The table lists the ionisation energy, band gap and electron affinity of 8 films that contain aluminium, calculated with PBEsol in ABINIT.

| crystal | crystal structure | film | ionisation energy (eV) | band gap (eV) | electron affinity (eV) |
|---|---|---|---|---|---|
| AlN(001) | rock salt | 10.1 Å | 4.9 | 3.4 | 1.445 |
| AlGaO3(11-20) | R3c | 4.9 Å | 6.8 | 2.0 | 4.799 |
| GaAlN2(11-20) | P3m1 | 4.7 Å | 5.5 | 1.6 | 3.888 |
| Al2GaP3(11-20) | P3m1 | 7.7 Å | 5.6 | 1.2 | 4.412 |
| AlP(11-20) | wurtzite | 5.8 Å | 5.8 | 1.2 | 4.561 |
| AlGa2P3(100) | Imm2 | 7.7 Å | 5.5 | 1.2 | 4.325 |
| AlSb(11-20) | wurtzite | 10.9 Å | 5.0 | 1.1 | 3.945 |
| Al6SbAsP4(010) | Cm | 17.9 Å | 5.1 | 0.5 | 4.581 |

The electron affinity is largest for AlGaO3(11-20) and smallest for AlN(001), at 4.799 eV and 1.445 eV respectively. A higher ionisation energy mostly goes with a larger electron affinity in these crystals. Counter to this, Al2GaP3(11-20) combines a higher ionisation energy than Al6SbAsP4(010) (5.6 eV against 5.1 eV) with a smaller electron affinity (4.412 eV against 4.581 eV). The 4 crystals that contain phosphorus have a mean electron affinity of 4.470 eV, the remaining ones 3.519 eV.